The 15 crystals that contain tantalum below are listed with their formation energy and volume per atom, computed by PBEsol in VASP. The mean atomic mass is not a calculated result. It follows from the chemical formula.

\begin{tabular}{lrrrr}
\hline
crystal & structure & formation energy (eV/atom) & mean atomic mass (u) & volume per atom (Å³) \\
\hline
Ta2NbAl2W3 & C2 & -0.11 & 132.54 & 16.1 \\
Ta2NbRuO8 & Cmmm & -2.40 & 56.99 & 11.4 \\
Li6Ta2NbO6 & P-31m & -1.75 & 39.50 & 8.9 \\
TaGe & P6\_3/mmc & 0.39 & 126.79 & 21.5 \\
TaCu3As2I2 & Cm & -0.03 & 96.90 & 23.8 \\
ZrTa3Si4 & Cmc2\_1 & -0.60 & 93.30 & 15.6 \\
TaCrH & Amm2 & -0.02 & 77.98 & 10.4 \\
Y2TaNbO8 & P-4m2 & -3.23 & 48.30 & 14.6 \\
TaAl2SbO8 & P2 & -2.62 & 40.39 & 10.0 \\
HfTi2TaSi4Ge4 & C222 & -0.53 & 71.50 & 15.2 \\
Ti2TaPd3SiGe2 & Pm & -0.70 & 85.48 & 15.1 \\
CaMg14Ta & P-6m2 & 0.13 & 35.08 & 22.6 \\
TaSi3Ge3C & P3m1 & 0.20 & 61.89 & 18.5 \\
Zr2HfTaO8 & P-4m2 & -3.28 & 55.82 & 10.8 \\
TaNb2W3C5 & Cm & -0.32 & 88.94 & 11.5 \\
\hline
\end{tabular}

The table shows a broad positive relation between volume per atom and formation energy: a larger volume per atom usually accompanies a higher formation energy. An exception is ZrTa3Si4: its volume per atom is larger than that of TaCrH (15.6 Å³ against 10.4 Å³), yet its formation energy is lower (-0.60 eV/atom against -0.02 eV/atom). A further exception is TaCu3As2I2. Its volume per atom of 23.8 Å³ is larger than the 18.5 Å³ of TaSi3Ge3C, yet its formation energy of -0.03 eV/atom is lower than the 0.20 eV/atom of TaSi3Ge3C. Averaged over the 5 crystals that contain oxygen, the volume per atom is 11.1 Å³. The average over the others is 17.0 Å³.